The table below lists the density of states near the Fermi level and mean nearest-neighbour distance of 10 films with (10-11) faces that contain titanium, as calculated with PBEsol in the unnamed code.

| crystal | crystal structure | film | DOS within 0.2 eV of the Fermi level (states/eV per atom) | mean nearest-neighbour distance (Å) |
|---|---|---|---|---|
| Zr2TiB6(10-11) | – | 13 Å, Ti at the surface | 0.247 | 2.0085 |
| TiVB4(10-11) | – | 8 Å, Ti at the surface | 0.299 | 1.8788 |
| TiFeO3(10-11) | R-3 | 8.3 Å | 0.308 | 1.8577 |
| Ti2Al3B10(10-11) | – | 10 Å, Ti at the surface | 0.413 | 1.8988 |
| TiO(10-11) | P-62m | 9.5 Å | 0.456 | 1.9642 |
| Ti9S2O7(10-11) | – | 7 Å, S at the surface | 0.697 | 2.0116 |
| Ti9Se2O7(10-11) | – | 7 Å, Se at the surface | 0.702 | 2.0242 |
| Ti6NO(10-11) | P-31c | 8.0 Å | 1.012 | 2.0236 |
| Ti3Sn(10-11) | P6_3/mmc | 10.3 Å | 1.353 | 2.7362 |
| Ti(10-11) | P6/mmm | 11.4 Å | 1.421 | 2.6296 |

On the whole, where the density of states near the Fermi level was higher, the mean nearest-neighbour distance was larger too. Compared with Zr2TiB6(10-11), TiFeO3(10-11) had a higher density of states near the Fermi level, 0.308 states/eV per atom against 0.247 states/eV per atom, and yet a smaller mean nearest-neighbour distance, 1.8577 Å against 2.0085 Å, contrary to the tendency. The largest mean nearest-neighbour distance in the table was that of Ti3Sn(10-11) (2.7362 Å), and the smallest was that of TiFeO3(10-11) (1.8577 Å).